### Effective electron mass and band gap across a set of crystals of space group R3

For 9 crystals of space group R3, the table gives the effective electron mass and band gap obtained from optB86b-vdW calculations in VASP. Relaxation of the crystal structures had been done beforehand with PBE. From the formula alone follows the mean atomic mass, which is therefore not a calculated quantity.

| crystal | electron mass (mₑ) | band gap (eV) | mean atomic mass (u) |
|---|---|---|---|
| Mg2ZrTiS6 | 1.391 | 1.1 | 38.0 |
| HfZn2SiO6 | 0.350 | 3.3 | 43.3 |
| AlIn3O6 | 0.199 | 1.6 | 46.7 |
| HfZn2GeO6 | 0.298 | 2.8 | 47.8 |
| Li2TaNbS6 | 0.547 | 0.8 | 48.0 |
| ScIn3O6 | 0.263 | 2.0 | 48.5 |
| HfZn2PbO6 | 0.265 | 1.4 | 61.2 |
| AlBi3O6 | 1.461 | 2.3 | 75.0 |
| Li2HfWSe6 | 0.805 | 0.3 | 85.0 |

In this table, the effective electron mass and the band gap show no clear relation.

It remains open from calculations of this kind whether all these crystals can be made, since some exist only on paper.